The band gaps of crystals that contain sodium

The following table gives the calculated band gaps of 14 crystals that contain sodium. The calculations were carried out with HSE06@PBE in GPAW 26.7.0. Prior to these calculations, the structures had been relaxed with PBEsol. The column of mean atomic masses is derived from the formulae and does not depend on the calculations.

| crystal | band gap (eV) | mean atomic mass (u) |
|---|---|---|
| Rb2NaBiF6 (P4/mmm) | 4.5 | 52 |
| NaSrAs (P-62m) | 1.7 | 62 |
| NaSbS3 (R3c) | 0.9 | 48 |
| Na3AlSiSe (Ima2) | 1.3 | 34 |
| NaBiSe2 (R-3m) | 1.7 | 97 |
| NaTl2RhF6 (Fm-3m) | 4.0 | 65 |
| Na3SbS4 (I-43m) | 3.0 | 40 |
| Ba2NaClO6 (Fm-3m) | 2.8 | 43 |
| Na4PdPtC4 (P-3m1) | 1.3 | 44 |
| BaNaZrBiO6 (F-43m) | 3.2 | 56 |
| NaSb (P2_1/c) | 0.9 | 72 |
| NaLi2Rh3O6 (C2/m) | 3.1 | 37 |
| NaAgCl2 (P3m1) | 3.5 | 50 |
| K2NaP (P6_3mc) | 0.9 | 33 |

When the entries are compared, no systematic connection is found between the mean atomic mass and the band gap.